Below are calculated mean nearest-neighbour distance and transverse speed of sound for 18 crystals of space group Cm that contain phosphorus. The method throughout is PET-MAD-S 1.6, and the code is UPET.

```
crystal       mean nearest-neighbour distance (Å)  transverse speed of sound (km/s)
In6Sb3As2P                                 2.6623                              2.04
Al4In2Sb4AsP                               2.6055                              2.43
AlIn5SbAs3P2                               2.5641                              2.34
Al3GaSb3P                                  2.5278                              2.73
Al6Sb3As2P                                 2.4947                              2.95
Ga6Sb3As2P                                 2.4802                              2.60
Sc3GaP4                                    2.4713                              2.32
Ga5SbAs3P                                  2.4402                              2.80
Al6GaAs6P                                  2.4353                              3.30
Al6As5P                                    2.4320                              3.43
Ga3SbAsP                                   2.4309                              2.77
Al4SbAsP2                                  2.4251                              3.41
Al7Ga2As6P3                                2.4110                              3.40
AlGaIn2P4                                  2.4088                              3.08
AlGaInP3                                   2.3903                              3.29
Al8GaInP10                                 2.3737                              4.02
Al3GaB2P6                                  2.1474                              4.86
Al2GaPN2                                   1.9864                              4.80
```

No crystal in the table has a transverse speed of sound above that of Al3GaB2P6 (4.86 km/s) or below that of In6Sb3As2P (2.04 km/s). If you sort by mean nearest-neighbour distance, you will see the transverse speed of sound fall as the mean nearest-neighbour distance rises for most of the crystals, though not for every one.

For Al6As5P and AlGaIn2P4 the rule breaks down. The mean nearest-neighbour distance is 2.4320 Å for Al6As5P and 2.4088 Å for AlGaIn2P4, while the transverse speed of sound is 3.43 km/s for Al6As5P and 3.08 km/s for AlGaIn2P4, so the transverse speed of sound of Al6As5P is higher. The 9 crystals that contain antimony have a mean transverse speed of sound of 2.67 km/s. The others average 3.61 km/s. Not every crystal listed here need exist outside the calculation. Calculations of this kind do not show whether they can all be made, and some exist only on paper.